This section treats 8 crystals that contain cobalt. The table gives their volume per atom, elastic constant C44 and shear modulus, each computed with PET-OMat-S in UPET.

| crystal | structure | volume per atom (Å³) | C44 (GPa) | shear modulus (GPa) |
|---|---|---|---|---|
| Mn3CoTe4 | P-3m1 | 21.57 | 30 | 26 |
| CoSnF6 | Fm-3m | 16.52 | 17 | 32 |
| Co3Ni2W2 | I4mm | 12.41 | 118 | 80 |
| CoNi7 | Fm-3m | 10.77 | 132 | 95 |
| NbCo4W | P-6m2 | 12.36 | 77 | 99 |
| AlFeCo2 | P4/mmm | 11.55 | 138 | 99 |
| Co5Ru3 | P-6m2 | 12.23 | 99 | 115 |
| CoNiRu2 | R-3m | 12.44 | 118 | 127 |

The elastic constant C44 and the volume per atom largely run against each other: where the elastic constant C44 is higher, the volume per atom is usually smaller. One exception concerns CoNiRu2 and NbCo4W: CoNiRu2 has the higher elastic constant C44, 118 GPa compared with 77 GPa, but its volume per atom, 12.44 Å³, is larger than the 12.36 Å³ of NbCo4W.

The mean elastic constant C44 is 123 GPa among the 3 crystals that contain nickel and 72 GPa among the others. Among these crystals, AlFeCo2 has the highest elastic constant C44, 138 GPa, and CoSnF6 the lowest, 17 GPa.